The table lists 11 films with (10-11) faces together with their mean nearest-neighbour distance and surface energy. All values were calculated with EAM in LAMMPS.

```
crystal          crystal structure    film  mean nearest-neighbour distance (Å)  surface energy (J/m²)
Ni(10-11)                      hcp   5.6 Å                                 2.45                    1.8
AlCu(10-11)                   R-3m   4.8 Å                                 2.45                    1.3
Ni2Pt(10-11)                 P-3m1   8.5 Å                                 2.47                    2.4
Al3Ni2(10-11)                 R-3m   4.7 Å                                 2.47                    1.7
FeNi2Pt2(10-11)               R-3m   9.1 Å                                 2.49                    2.2
AlCu4(10-11)                  R-3m   9.2 Å                                 2.51                    1.3
Ag6Au7(10-11)                 R-3m   9.3 Å                                 2.73                    0.9
AgAu(10-11)                   R-3m  10.1 Å                                 2.79                    1.0
AlAg(10-11)                   R-3m  10.2 Å                                 2.80                    1.1
Ag(10-11)                 P6_3/mmc   4.2 Å                                 2.83                    0.7
Mg(10-11)                     R-3m  11.0 Å                                 3.14                    0.4
```

The highest surface energy in the table belongs to Ni2Pt(10-11), at 2.4 J/m². The lowest belongs to Mg(10-11), at 0.4 J/m². Next we compare the mean nearest-neighbour distance with the surface energy. Crystals with a larger mean nearest-neighbour distance mostly have a lower surface energy.

FeNi2Pt2(10-11) and AlCu(10-11) run against this tendency. Although FeNi2Pt2(10-11) has the larger mean nearest-neighbour distance (2.49 Å, compared with 2.45 Å for AlCu(10-11)), its surface energy of 2.2 J/m² is higher than the 1.3 J/m² of AlCu(10-11). Likewise, Ni2Pt(10-11) does not follow the tendency when set beside Ni(10-11). Its mean nearest-neighbour distance of 2.47 Å is larger than the 2.45 Å of Ni(10-11). Its surface energy of 2.4 J/m² is nevertheless higher than the 1.8 J/m² of Ni(10-11). The mean surface energy depends on the group. It is 2.0 J/m² for the 4 crystals that contain nickel. It is 1.0 J/m² for those that do not.